# Crystals that contain tin compared by volume per atom, maximum zone-centre phonon frequency without LO shift and density

Here we compare 12 crystals that contain tin. We calculate their volume per atom, maximum zone-centre phonon frequency without LO shift and density with PBEsol, using the unnamed plane-wave code. The column of mean atomic mass needs no calculation. We read it off the formula.

```
crystal             volume per atom (Å³)  max. phonon at Γ, no LO shift (cm⁻¹)  mean atomic mass (u)  density (g/cm³)
Ti3SnPb2O9 (P-3m1)                11.981                                785.78                  54.7            7.583
Al4SiSnO10 (Amm2)                 10.149                                909.44                  25.9            4.241
Ni3Sn4 (C2/m)                     17.468                                246.88                  93.0            8.839
ZnSnN2 (R3m)                      13.500                                623.30                  53.0            6.522
SnSe2 (C222_1)                    34.226                                244.12                  92.2            4.474
Cu2AgSn (F-43m)                   15.513                                164.68                  88.4            9.465
CuAg2Sn (Pm)                      16.809                                179.00                  99.5            9.829
SrSi2Sn2 (P-3m1)                  25.940                                271.06                  76.2            4.881
NiSnSb (Pmn2_1)                   20.276                                245.43                  99.7            8.167
NiPdSn (I4/mmm)                   15.760                                225.30                  94.6            9.968
CdSnO3 (R-3)                      12.975                                596.21                  55.8            7.144
Al7Sn (P4/mmm)                    17.613                                308.93                  38.4            3.625
```

Where the mean atomic mass is higher, the maximum zone-centre phonon frequency without LO shift tends to be lower. NiSnSb and Cu2AgSn break the tendency. The mean atomic mass is higher for NiSnSb (99.7 u, against 88.4 u), while the maximum zone-centre phonon frequency without LO shift is higher for NiSnSb (245.43 cm⁻¹, against 164.68 cm⁻¹). We find a further counterexample in Ti3SnPb2O9 and Al7Sn. The mean atomic mass of Ti3SnPb2O9 is higher (54.7 u compared with 38.4 u), but the maximum zone-centre phonon frequency without LO shift of Ti3SnPb2O9 is higher than that of Al7Sn, at 785.78 cm⁻¹ against 308.93 cm⁻¹. The maximum zone-centre phonon frequency without LO shift ranges from 164.68 cm⁻¹ for Cu2AgSn to 909.44 cm⁻¹ for Al4SiSnO10.